## Table of maximum shift of a host atom and outward shift of the neighbours for point defects in crystals that contain tungsten

The following table gives calculated maximum shift of a host atom and outward shift of the neighbours for 11 point defects in crystals that contain tungsten. The calculations used EAM as implemented in LAMMPS 22 Jul 2025.

| crystal | crystal structure | defect | max. shift of a host atom (Å) | mean outward shift of neighbours (Å) |
|---|---|---|---|---|
| WMo8 | I4/mmm | W-on-Mo antisite (next to 8 Mo), cell of 27 atoms | 0.0 | 0.00 |
| W2Mo | CdI2 type | W-on-Mo antisite, cell of 27 atoms | 0.0 | 0.00 |
| Pt6WMo2 | C2/m | W-on-Mo antisite, cell of 27 atoms | 0.0 | 0.01 |
| ZrW2 | cubic Laves | W-on-Zr antisite, cell of 24 atoms | 0.0 | −0.03 |
| Ta7W | Im-3m | Ta-on-W antisite, cell of 32 atoms | 0.0 | −0.01 |
| WMo3 | R-3m | Mo vacancy, cell of 31 atoms | 0.1 | −0.05 |
| WMo7 | Im-3m | Mo vacancy (next to 8 Mo), cell of 31 atoms | 0.1 | −0.05 |
| W2Mo3 | C2/m | Mo vacancy (site 2 of 2), cell of 24 atoms | 0.1 | −0.05 |
| TaW | Cmmm | Ta vacancy, cell of 31 atoms | 0.1 | −0.06 |
| TaW5Mo2 | Pm | W vacancy (next to 2 Mo, 2 Ta and 4 W), cell of 31 atoms | 0.1 | −0.06 |
| Ta3W4 | R3 | W vacancy (site 2 of 2), cell of 34 atoms | 0.1 | −0.07 |

- Crystals with a larger maximum shift of a host atom generally have a smaller outward shift of the neighbours.
- Among the crystals listed, the W-on-Mo antisite in Pt6WMo2 has the largest outward shift of the neighbours, at 0.01 Å, and the W vacancy in Ta3W4 the smallest outward shift of the neighbours, at −0.07 Å.
- The 4 crystals that contain tantalum have a mean outward shift of the neighbours of −0.05 Å. For the others, the mean is −0.02 Å.